Listed are 7 crystals of space group I-42d that contain phosphorus together with their lattice parameter a and band gap. The numbers come from calculations with LDA, run in SIESTA.

<table>
<tr><th>crystal</th><th>a (Å)</th><th>band gap (eV)</th></tr>
<tr><td>Ga2BiP</td><td>5.864</td><td>0.00</td></tr>
<tr><td>CdSnP2</td><td>5.850</td><td>0.44</td></tr>
<tr><td>Ga2SbP</td><td>5.752</td><td>0.89</td></tr>
<tr><td>MgGeP2</td><td>5.739</td><td>1.39</td></tr>
<tr><td>MgSiP2</td><td>5.697</td><td>1.18</td></tr>
<tr><td>Ga2AsP</td><td>5.530</td><td>1.22</td></tr>
<tr><td>ZnGeP2</td><td>5.415</td><td>1.10</td></tr>
</table>

The lattice parameter a spans a range from 5.415 Å for ZnGeP2 up to 5.864 Å for Ga2BiP, which mark the smallest and largest values in the set. By and large, the lattice parameter a and the band gap move in opposite directions here: where the lattice parameter a is larger, the band gap is usually smaller. Compare MgGeP2 with ZnGeP2. The lattice parameter a is 5.739 Å for MgGeP2 and 5.415 Å for ZnGeP2, so MgGeP2 has the larger lattice parameter a. Even so, its band gap is larger: 1.39 eV against 1.10 eV. Along the series Ga2AsP 5.530 Å, Ga2SbP 5.752 Å, Ga2BiP 5.864 Å, only one element changes, moving down a group of the periodic table, and the lattice parameter a rises at every step.

The band gaps here come from LDA, which usually underestimates them relative to experiment.